For 12 bromine-doped crystals that contain selenium, the change in volume per atom and distance to the site's neighbours given in the table were obtained from PET-OMat-S calculations performed with UPET.

| crystal | crystal structure | defect | change in volume (%) | mean distance to neighbours (Å) |
|---|---|---|---|---|
| Ge2TeSe | R3m | Br-doped, cell of 28 atoms | −0.4 | 3.160 |
| Cd2TeSe | R3m | Br-doped, cell of 28 atoms | 2.1 | 3.043 |
| Cd6Te2SeS3 | P31m | Br-doped, cell of 36 atoms | 2.1 | 3.008 |
| Mg2Cd3Te3Se2 | Cm | Br-doped, cell of 30 atoms | 0.4 | 2.998 |
| Zn2Cd4Se3S3 | P3m1 | Br-doped, cell of 36 atoms | 2.5 | 2.947 |
| Cd8SeS7 | Cmmm | Br-doped, cell of 32 atoms | 1.5 | 2.923 |
| Mn2SeS | R-3m | Br-doped, cell of 28 atoms | 3.3 | 2.833 |
| Na2Ga2Se3 | C2/m | Br-doped, cell of 28 atoms | 1.7 | 2.772 |
| Mg2SeS | P-4m2 | Br-doped, cell of 32 atoms | 0.6 | 2.759 |
| GaCuSeS | Cc | Br-doped, +0.75% biaxial strain in the (001) plane, cell of 32 atoms | 2.0 | 2.719 |
| LiGaSe2 | Pna2_1 | Br-doped, cell of 32 atoms | 1.3 | 2.704 |
| NaPt2Se3 | P6_3mc | Br-doped, cell of 24 atoms | 0.7 | 2.668 |

The distance to the site's neighbours is largest for Br-doped Ge2TeSe (3.160 Å) and smallest for Br-doped NaPt2Se3 (2.668 Å). In this set of crystals, knowing the distance to the site's neighbours gives little indication of the change in volume per atom. The 4 crystals that contain tellurium have a mean distance to the site's neighbours of 3.052 Å, while the remaining ones average 2.791 Å. Br-doped Cd6Te2SeS3 and Br-doped Mg2Cd3Te3Se2 are almost equal in distance to the site's neighbours, at 3.008 Å and 2.998 Å, but their changes in volume per atom of 2.1 % and 0.4 % are clearly distinct.